# Volume per atom and density of crystals of space group P6_3/mcm

For 12 crystals of space group P6_3/mcm, the volume per atom and density were calculated with r2SCAN, using VASP 6.6.1. The results are gathered in the table below. The mean atomic mass in the table is not a result of the calculations. It follows directly from the formula.

```
crystal    volume per atom (Å³)  density (g/cm³)  mean atomic mass (u)
Ti5Si3                     15.4            4.372                  40.4
Ti2Nb3Si3                  15.6            6.104                  57.3
Rb2CO3                     17.2            3.714                  38.5
Zr3Ta2Si3                  17.8            8.386                  90.0
Hf5Si3                     18.3           11.091                 122.1
Hf5Ge3                     18.9           12.217                 138.8
Sc5Pb3                     24.3            7.224                 105.8
Y5Ge3                      25.1            5.469                  82.8
Y5Pb3                      29.4            7.526                 133.3
La5AgPb3                   32.6            8.057                 158.2
La5Sb3                     33.2            6.630                 132.5
La5Pb3                     35.6            7.680                 164.5
```

Crystals with a higher density tend to have a higher mean atomic mass as well. An exception is Zr3Ta2Si3. Its density (8.386 g/cm³) is higher than that of Y5Pb3 (7.526 g/cm³), while its mean atomic mass (90.0 u) is lower than that of Y5Pb3 (133.3 u). Y5Pb3 has heavier atoms than Zr3Ta2Si3, yet it is less dense. This follows from the room its atoms occupy, 29.4 Å³ per atom against 17.8 Å³, since density is the mean atomic mass divided by the volume per atom. The tendency does not hold for Hf5Si3 and La5Pb3 either. Of the two, Hf5Si3 has the higher density, 11.091 g/cm³ against 7.680 g/cm³ for La5Pb3, while its mean atomic mass, 122.1 u, is lower than the 164.5 u found for La5Pb3. Why is La5Pb3 the less dense crystal when its atoms are heavier? Density equals the mean atomic mass divided by the volume per atom, and in La5Pb3 each atom has more room: 35.6 Å³ compared with 18.3 Å³ for Hf5Si3. That accounts for it. A clear trend appears in Sc5Pb3 7.224 g/cm³, Y5Pb3 7.526 g/cm³, La5Pb3 7.680 g/cm³, where only one element changes down a group: the density increases from each crystal to the next. The density ranges from 3.714 g/cm³ for Rb2CO3 to 12.217 g/cm³ for Hf5Ge3.